## Films with (0001) faces that contain tin: surface energy and work function

The table below gives surface energy and work function for 11 films with (0001) faces that contain tin, all calculated with PBEsol using Quantum ESPRESSO 7.5.

```
crystal	crystal structure	film	surface energy (J/m²)	work function (eV)
RbSn3(0001)	P6_3/mmc	8.1 Å	0.256	2.252
HgSn3(0001)	P6_3/mmc	11.0 Å	0.405	4.274
Al2Sn(0001)	P6_222	13.0 Å	0.555	4.038
CrSn2(0001)	P6_422	12.4 Å	0.577	4.185
Cu3Sn(0001)	P6_3/mmc	4.2 Å	1.137	4.495
MoSn2(0001)	P6_222	4.9 Å	1.295	4.324
Ni3Sn(0001)	P6_3/mmc	10.5 Å	1.673	4.814
Fe3Sn(0001)	P6_3/mmc	6.4 Å	1.676	4.688
Mo3Sn(0001)	P6_3/mmc	4.7 Å	1.703	4.769
Ti3Sn(0001)	P6_3/mmc	7.0 Å	1.835	4.304
Mn3Sn(0001)	P6_3/mmc	8.5 Å	1.873	4.540
```

- Work function ranges from 2.252 eV for RbSn3(0001) up to 4.814 eV for Ni3Sn(0001).
- As a rule, the higher the surface energy, the larger the work function, although the trend is not strict.
- One exception is Ti3Sn(0001): its surface energy is higher than that of Ni3Sn(0001) (1.835 J/m² against 1.673 J/m²), yet its work function is smaller (4.304 eV against 4.814 eV).